The table lists maximum atomic spin moment and Fermi velocity for 9 crystals with the Heusler structure, calculated with LDA in VASP 6.6.1. Before this step, each structure was relaxed with PBEsol. Mean atomic mass follows directly from composition and needs no calculation.

| crystal | max. spin moment of an atom (μB) | mean Fermi velocity (×10⁵ m/s) | mean atomic mass (u) |
|---|---|---|---|
| MnFe2Si | 2.3 | 1.310 | 48.7 |
| CrCo2Si | 2.0 | 1.603 | 49.5 |
| MnAlCo2 | 2.5 | 1.460 | 49.9 |
| VCo2Sn | 0.8 | 1.409 | 71.9 |
| MnNi2Sn | 3.3 | 4.056 | 72.8 |
| TaMn2Al | 1.1 | 2.290 | 79.5 |
| LaCeMg2 | 0.7 | 0.890 | 81.9 |
| MnRh2Sn | 3.6 | 3.754 | 94.9 |
| FeRu2Pb | 3.0 | 2.876 | 116.3 |

Fermi velocity ranges from 0.890 ×10⁵ m/s for LaCeMg2 to 4.056 ×10⁵ m/s for MnNi2Sn. The table shows a tendency for Fermi velocity to follow maximum atomic spin moment. Crystals with a larger maximum atomic spin moment mostly have a higher Fermi velocity. An exception: MnFe2Si has a larger maximum atomic spin moment than TaMn2Al (2.3 μB, 1.1 μB), while its Fermi velocity of 1.310 ×10⁵ m/s is lower than the 2.290 ×10⁵ m/s of TaMn2Al. The 3 crystals that contain tin have a mean Fermi velocity of 3.073 ×10⁵ m/s. The others average 1.738 ×10⁵ m/s.